Computed maximum atomic spin moment and maximum gap near the Fermi level of point defects in crystals that contain barium

Here are the calculated maximum atomic spin moment and maximum gap near the Fermi level for 14 point defects in crystals that contain barium, obtained with HSE06@PBE in GPAW 26.7.0. The structures used here were relaxed beforehand with r2SCAN.

\begin{tabular}{lrrrr}
\hline
crystal & crystal structure & defect & max. spin moment of an atom (μB) & max. gap near the Fermi level (eV) \\
\hline
K2BaMgP2O8 & P-3m1 & Sn-doped, cell of 42 atoms & 0.34 & 3.650 \\
Ba2TlPCl2 & P-6m2 & Tl-on-Ba antisite, cell of 24 atoms & 0.06 & 0.517 \\
BaLiF3 & cubic perovskite & F vacancy, cell of 39 atoms & 0.02 & 6.714 \\
BaBr2 & Pnma & Se-doped, cell of 24 atoms & 0.34 & 2.754 \\
BaZr2SnO6 & Pmm2 & Bi-doped, cell of 40 atoms & 0.26 & 2.430 \\
Ba2SrWO6 & R-3 & W-on-Ba antisite, cell of 30 atoms & 1.24 & 2.089 \\
BaSi6N8 & Imm2 & 6.25\% C & 0.18 & 2.619 \\
BaBrF & P4/nmm & Se-doped, cell of 24 atoms & 0.34 & 3.497 \\
BaIF & P4/nmm & I vacancy, cell of 23 atoms & 0.01 & 3.610 \\
Ba3SrMo4O16 & P1 & Mo vacancy (site 3 of 4), cell of 23 atoms & 0.50 & 2.743 \\
BaClF & P4/nmm & 12.5\% O & 0.47 & 3.731 \\
Ba2ZnGe2O7 & P-42\_1m & Sb-doped, cell of 24 atoms & 0.14 & 2.238 \\
BaI2 & P-62m & Se-doped, cell of 27 atoms & 0.28 & 2.087 \\
BaSnO3 & cubic perovskite & 25\% Au & 0.45 & 1.465 \\
\hline
\end{tabular}

The maximum gap near the Fermi level does not follow the maximum atomic spin moment in any clear way in this set. Of the crystals in the table, the F vacancy in BaLiF3 has the largest maximum gap near the Fermi level, 6.714 eV, and the Tl-on-Ba antisite in Ba2TlPCl2 the smallest maximum gap near the Fermi level, 0.517 eV.